# Electron affinity, ionisation energy and minimum direct gap for a set of films that contain sulfur

Calculations with VASP at the PBEsol+D3(BJ) level have now been completed for 6 films that contain sulfur, and the table gives their electron affinity, ionisation energy and minimum direct gap. Before these calculations, all structures were relaxed with PBEsol.

| crystal | crystal structure | film | electron affinity (eV) | ionisation energy (eV) | minimum direct gap (eV) |
|---|---|---|---|---|---|
| BaSeS3(100) | P2_1/m | 16.3 Å | 3.700 | 4.785 | 1.085 |
| AgBiS2(11-20) | R-3m | 6.2 Å | 4.501 | 5.199 | 0.699 |
| AgBi2S3Cl(010) | P2_1/m | 9.9 Å | 4.089 | 5.230 | 1.245 |
| Zn2TeS(11-20) | P3m1 | 6.1 Å | 3.534 | 5.635 | 2.214 |
| ZnS(11-20) | R3m | 7.6 Å | 3.522 | 6.151 | 2.628 |
| GeS2(110) | I-42d | 9.8 Å | 4.636 | 6.622 | 1.989 |

Ranked by ionisation energy, GeS2(110) stands at the top with 6.622 eV and BaSeS3(100) at the bottom with 4.785 eV. Looking across the table, ionisation energy and minimum direct gap tend to rise together, although the trend is not strict. For AgBiS2(11-20) and BaSeS3(100), things go the other way: AgBiS2(11-20) leads in ionisation energy with 5.199 eV against 4.785 eV, but its minimum direct gap is smaller, at 0.699 eV compared with 1.085 eV.